In what follows, 13 films that contain germanium are compared by their ionisation energy and electron affinity, all calculated with PW91 in VASP 6.6.1. The crystal structures had been relaxed with PBEsol before these calculations.

```
crystal	crystal structure	film	ionisation energy (eV)	electron affinity (eV)
Sr2Ca2SiGe(100)	Pmn2_1	9.8 Å	2.9	2.629
GeTe(10-10)	NiAs type	7.4 Å	4.3	4.156
Ge2SnTe2Se(010)	Cm	10.4 Å	4.6	4.162
SiGe(110)	zinc blende	7.9 Å, H-capped	4.7	3.394
SiGe3(11-20)	P3m1	7.9 Å, H-capped	4.8	3.326
Si3GeC2(110)	C222_1	13.6 Å	4.8	4.193
SiGeSn2(11-20)	R3m	6.4 Å, H-capped	4.8	3.702
Cu2GeS3(010)	Cc	16.7 Å	5.1	4.659
Si3Ge(11-20)	R3m	3.9 Å, H-capped	5.1	2.970
HgGeSe2(100)	Pmn2_1	9.8 Å	5.3	4.992
Ge2SiN4(010)	P2_1/m	7.6 Å	6.0	4.990
Cs2GeCl6(111)	Fm-3m	11.8 Å	6.6	4.230
GeSnO4(010)	P2_1/c	7.0 Å	8.1	6.280
```

A larger electron affinity is, for the most part, accompanied by a higher ionisation energy. Against this tendency, Ge2SnTe2Se(010) has a larger electron affinity than Si3Ge(11-20) (4.162 eV against 2.970 eV) but a lower ionisation energy (4.6 eV against 5.1 eV). Another counterexample involves GeTe(10-10) and SiGe3(11-20). The electron affinity of GeTe(10-10) is larger, at 4.156 eV against 3.326 eV for SiGe3(11-20), whereas its ionisation energy, 4.3 eV, is lower than that of SiGe3(11-20), 4.8 eV.